Below are 9 sheets that contain tellurium with their minimum direct gap and ionisation energy, as calculated in VASP with r2SCAN+D3(BJ). These calculations start from structures that had already been relaxed with PBE+D3(BJ).

\begin{tabular}{lrrr}
\hline
crystal & form & minimum direct gap (eV) & ionisation energy (eV) \\
\hline
Sb4Te4SeS & 2 layers & 0.6 & 4.82 \\
GaGeTe & 2 layers & 0.8 & 4.85 \\
As2Te3 & 2 layers & 0.7 & 4.87 \\
Bi2Te3 & 3 layers & 0.7 & 5.04 \\
Sb4Te3S3 & 2 layers & 0.5 & 5.05 \\
Bi2Te2Se & single layer & 1.5 & 5.58 \\
Bi2TeSe2 & 3 layers & 0.9 & 5.65 \\
Bi2Sb4Te3Se6 & single layer & 1.3 & 5.70 \\
BiSbTeSe2 & single layer & 1.4 & 5.80 \\
\hline
\end{tabular}

On the whole, the ionisation energy and the minimum direct gap go up together: a higher ionisation energy tends to come with a larger minimum direct gap. Sb4Te3S3 and GaGeTe go the other way. Although the ionisation energy of Sb4Te3S3 (5.05 eV) is higher than that of GaGeTe (4.85 eV), the minimum direct gap of Sb4Te3S3 (0.5 eV) is smaller than that of GaGeTe (0.8 eV). In terms of ionisation energy, Sb4Te4SeS sits at the low end with 4.82 eV and BiSbTeSe2 at the high end with 5.80 eV.